**Table: defect formation energy and gap between filled and empty levels for point defects in crystals that contain selenium**

For 10 point defects in crystals that contain selenium, the defect formation energy and gap between filled and empty levels were computed with r2SCAN+D3(BJ) in the unnamed code. The table shows them.

```
crystal      crystal structure                                              defect  defect formation energy (eV)  gap between filled and empty levels (eV)
Mo4Te3Se4S                P3m1   Se-on-Te antisite (site 1 of 3), cell of 48 atoms                          −0.8                                     0.127
ZrTiSe2S2                 P3m1   S-on-Se antisite (next to 3 Ti), cell of 24 atoms                          −0.3                                     0.334
GaIn3Se3S                 P3m1    S-on-Se antisite (site 3 of 3), cell of 32 atoms                          −0.2                                     0.945
Se                      P3_121                        Se vacancy, cell of 26 atoms                           1.4                                     0.338
BiSb3Te5Se                 R3m          Sb vacancy (site 3 of 3), cell of 29 atoms                           1.8                                     0.000
Al3Ga5Se4S4               P3m1    Ga-on-S antisite (site 2 of 4), cell of 48 atoms                           3.6                                     0.000
Zr2TiSe4S2                P3m1          Se vacancy (site 2 of 4), cell of 35 atoms                           3.8                                     0.000
Hf4TiSe10                P-3m1          Se vacancy (site 1 of 5), cell of 44 atoms                           4.1                                     0.000
Mo3TeSeS4                   Cm                   Te interstitial, cell of 28 atoms                           4.9                                     0.654
Zr3Se4S2                 P-3m1  Se-on-Zr antisite (next to 6 Se), cell of 36 atoms                           5.7                                     0.742
```

Across these crystals, the defect formation energy says little about the gap between filled and empty levels.